# Computed formation energy, density, mean nearest-neighbour distance and Young's modulus for a set of crystals that contain palladium

Using VASP at the r2SCAN level, we calculated the formation energy, density, mean nearest-neighbour distance and Young's modulus of 10 crystals that contain palladium. The results are tabulated below.

```json
[
  {"crystal": "SrPd2", "structure": "cubic Laves", "formation energy (eV/atom)": -0.67, "density (g/cm³)": 8.2, "mean nearest-neighbour distance (Å)": 2.942, "Young's modulus (GPa)": 93},
  {"crystal": "PdPtS2", "structure": "I4_122", "formation energy (eV/atom)": -0.51, "density (g/cm³)": 8.1, "mean nearest-neighbour distance (Å)": 2.324, "Young's modulus (GPa)": 79},
  {"crystal": "PdS", "structure": "P4_2/mmc", "formation energy (eV/atom)": -0.47, "density (g/cm³)": 6.1, "mean nearest-neighbour distance (Å)": 2.330, "Young's modulus (GPa)": 61},
  {"crystal": "VPdPt", "structure": "Pmmm", "formation energy (eV/atom)": -0.46, "density (g/cm³)": 13.7, "mean nearest-neighbour distance (Å)": 2.682, "Young's modulus (GPa)": 264},
  {"crystal": "TaPd", "structure": "P4/nmm", "formation energy (eV/atom)": -0.38, "density (g/cm³)": 14.5, "mean nearest-neighbour distance (Å)": 2.699, "Young's modulus (GPa)": 195},
  {"crystal": "PdGe", "structure": "NiAs type", "formation energy (eV/atom)": -0.33, "density (g/cm³)": 8.8, "mean nearest-neighbour distance (Å)": 2.566, "Young's modulus (GPa)": 81},
  {"crystal": "PdTe", "structure": "rock salt", "formation energy (eV/atom)": -0.29, "density (g/cm³)": 9.0, "mean nearest-neighbour distance (Å)": 2.785, "Young's modulus (GPa)": 73},
  {"crystal": "PdSe", "structure": "rock salt", "formation energy (eV/atom)": -0.26, "density (g/cm³)": 8.5, "mean nearest-neighbour distance (Å)": 2.627, "Young's modulus (GPa)": 83},
  {"crystal": "Cu3Pd", "structure": "Cu3Au type", "formation energy (eV/atom)": -0.11, "density (g/cm³)": 9.9, "mean nearest-neighbour distance (Å)": 2.601, "Young's modulus (GPa)": 141},
  {"crystal": "AuPd3", "structure": "Cmmm", "formation energy (eV/atom)": -0.04, "density (g/cm³)": 13.7, "mean nearest-neighbour distance (Å)": 2.800, "Young's modulus (GPa)": 106}
]
```

The highest Young's modulus in the table belongs to VPdPt, at 264 GPa, and the lowest to PdS, at 61 GPa. On the whole, the Young's modulus tends to rise with the density. For PdTe and SrPd2 the pattern is reversed: PdTe has the higher density (9.0 g/cm³ vs 8.2 g/cm³) but the lower Young's modulus (73 GPa vs 93 GPa).